We calculate the mean nearest-neighbour distance and density of 11 crystals of two elements with PET-MAD-S 1.6 in UPET and collect the values in the table below. The mean atomic mass is not a result of the calculations but follows from the formula.

\begin{tabular}{lrrrr}
\hline
crystal & structure & mean nearest-neighbour distance (Å) & mean atomic mass (u) & density (g/cm³) \\
\hline
AlF3 & R-3c & 1.8047 & 20.99 & 3.25 \\
Si3C2 & Cm & 1.8344 & 21.66 & 3.03 \\
Si3C & Fmm2 & 1.9143 & 24.07 & 2.63 \\
ZrNi2 & cubic Laves & 2.5891 & 69.54 & 8.35 \\
La2S3 & P-3m1 & 2.8780 & 74.80 & 4.59 \\
Al2Pt & antifluorite & 2.5609 & 83.01 & 8.00 \\
Ga2Pt & I4/mcm & 2.5820 & 111.51 & 11.37 \\
NaAu2 & cubic Laves & 2.9421 & 138.98 & 11.37 \\
RuW & R-3m & 2.7211 & 142.45 & 15.91 \\
W2Mo & Cmme & 2.7402 & 154.54 & 16.13 \\
BiSb & rock salt & 3.1718 & 165.37 & 8.61 \\
\hline
\end{tabular}

The table shows a tendency for the mean nearest-neighbour distance to increase with the mean atomic mass. Al2Pt and ZrNi2 go against this tendency: Al2Pt has the higher mean atomic mass (83.01 u against 69.54 u), yet its mean nearest-neighbour distance is smaller (2.5609 Å against 2.5891 Å). The tendency fails again for Ga2Pt against La2S3. With 111.51 u, Ga2Pt has a higher mean atomic mass than La2S3 with 74.80 u, while its mean nearest-neighbour distance, 2.5820 Å, is smaller than the 2.8780 Å of La2S3.